Listed below are the gap between filled and empty levels, defect formation energy and maximum atomic spin moment of 7 point defects in crystals that contain strontium. All values were obtained from r2SCAN calculations in VASP.

```
crystal     crystal structure                                      defect  gap between filled and empty levels (eV)  defect formation energy (eV)  max. spin moment of an atom (μB)
SrF2                 fluorite            H interstitial, cell of 25 atoms                                      3.93                         2.344                             0.376
BaSr3F8                 Pm-3m            H interstitial, cell of 25 atoms                                      3.87                         2.300                             0.375
SrMg2N2                  P4mm            N interstitial, cell of 31 atoms                                      0.75                         0.681                             0.293
Sr3Te2Se                P-6m2                Se vacancy, cell of 23 atoms                                      0.23                         5.190                             0.000
Sr4SnO6                  R-3c  Sr vacancy (6-fold site), cell of 43 atoms                                      0.00                         7.680                             0.122
Sr2ZrTiO6                I4/m                Sr vacancy, cell of 29 atoms                                      0.00                         9.620                             0.150
BaSr2Ti3O9              P-3m1  Ti vacancy (site 1 of 2), cell of 29 atoms                                      0.00                        15.870                             0.569
```

Grouping the table by whether the crystals contain oxygen gives a mean gap between filled and empty levels of 0.00 eV for those 3 crystals and 2.20 eV for the others. With some exceptions, the crystals with a higher defect formation energy are those with a smaller gap between filled and empty levels. The H interstitial in SrF2 and the N interstitial in SrMg2N2 do not follow this trend. The H interstitial in SrF2 has the higher defect formation energy (2.344 eV against 0.681 eV), but its gap between filled and empty levels is larger (3.93 eV against 0.75 eV). The pure elements serve as the reference for exchanged atoms, and all defects are neutral.